**Table of calculated change in volume per atom and distance to the site's neighbours for point defects in crystals that contain tellurium**

For 12 point defects in crystals that contain tellurium, the change in volume per atom and distance to the site's neighbours were calculated with MACE-MPA-0. The calculations were performed with MACE 0.3.16, and the results are collected in the table.

```json
[
  {"crystal": "LiGaTe2", "crystal structure": "R3m", "defect": "Sn-doped, cell of 28 atoms", "change in volume (%)": 2.49, "mean distance to neighbours (Å)": 2.988},
  {"crystal": "Mg6Te5Se", "crystal structure": "P3m1", "defect": "20% Bi", "change in volume (%)": 1.65, "mean distance to neighbours (Å)": 2.933},
  {"crystal": "CdTe", "crystal structure": "zinc blende", "defect": "25% Nb", "change in volume (%)": 1.60, "mean distance to neighbours (Å)": 2.760},
  {"crystal": "ReTeS", "crystal structure": "F-43m", "defect": "Ta-doped, cell of 24 atoms", "change in volume (%)": 1.37, "mean distance to neighbours (Å)": 2.403},
  {"crystal": "MgZnTe2", "crystal structure": "P-4m2", "defect": "Cd-doped, cell of 32 atoms", "change in volume (%)": 1.28, "mean distance to neighbours (Å)": 2.867},
  {"crystal": "K2Te", "crystal structure": "antifluorite", "defect": "I-doped, cell of 24 atoms", "change in volume (%)": 0.97, "mean distance to neighbours (Å)": 3.769},
  {"crystal": "Pd2Te2SeS", "crystal structure": "Pm", "defect": "Cl-doped, cell of 24 atoms", "change in volume (%)": 0.19, "mean distance to neighbours (Å)": 2.663},
  {"crystal": "ZnCd4Te4Se", "crystal structure": "I-4m2", "defect": "In-doped, cell of 50 atoms", "change in volume (%)": 0.13, "mean distance to neighbours (Å)": 2.861},
  {"crystal": "Cd5Hg2Te6Se", "crystal structure": "Imm2", "defect": "Sb-doped, cell of 28 atoms", "change in volume (%)": -0.15, "mean distance to neighbours (Å)": 2.813},
  {"crystal": "KBiTe2", "crystal structure": "R-3m", "defect": "P-doped, −0.8% biaxial strain in the (0001) plane, cell of 28 atoms", "change in volume (%)": -0.87, "mean distance to neighbours (Å)": 3.186},
  {"crystal": "ZnCd3Te3Se", "crystal structure": "R3m", "defect": "As-doped, cell of 32 atoms", "change in volume (%)": -1.05, "mean distance to neighbours (Å)": 2.550},
  {"crystal": "PbTe", "crystal structure": "rock salt", "defect": "12.5% Re", "change in volume (%)": -3.76, "mean distance to neighbours (Å)": 2.794}
]
```

- A systematic dependence of the change in volume per atom on the distance to the site's neighbours cannot be identified from these data.
- Comparable values of the distance to the site's neighbours are obtained for CdTe with 25% Nb and PbTe with 12.5% Re (2.760 Å and 2.794 Å). Their changes in volume per atom, however, are clearly different: 1.60 % for CdTe with 25% Nb and -3.76 % for PbTe with 12.5% Re.
- With 3.769 Å, I-doped K2Te has the largest distance to the site's neighbours of all crystals in the table, whereas the distance to the site's neighbours of Ta-doped ReTeS is smallest, at 2.403 Å.